The following table summarizes the elastic constant C12 and minimum direct gap calculated for 13 crystals that contain potassium, where every calculation used PBEsol in SIESTA.

| crystal | structure | C12 (GPa) | minimum direct gap (eV) |
|---|---|---|---|
| KSnP | P6_3mc | 20.45 | 0.83 |
| K2PdF4 | P4/mmm | 7.81 | 1.33 |
| K2TaNbO6 | Fm-3m | 77.80 | 1.67 |
| KNaTe | P4/nmm | 7.29 | 1.99 |
| K2Te | antifluorite | 12.57 | 2.38 |
| K2Se | antifluorite | 13.77 | 2.43 |
| K2CaH4 | I4/mmm | 6.57 | 3.29 |
| K2MgH4 | I4/mmm | 12.39 | 3.75 |
| KNaI2 | R-3m | 9.31 | 3.76 |
| KBr | CsCl type | 7.11 | 4.33 |
| KCl | rock salt | 5.98 | 5.17 |
| KNaGeF6 | F-43m | 16.44 | 5.61 |
| KMgF3 | cubic perovskite | 40.54 | 7.30 |

Within this table, the elastic constant C12 and the minimum direct gap show no clear relation to each other. Of all entries, K2TaNbO6 shows the highest elastic constant C12, 77.80 GPa, and KCl the lowest, 5.98 GPa.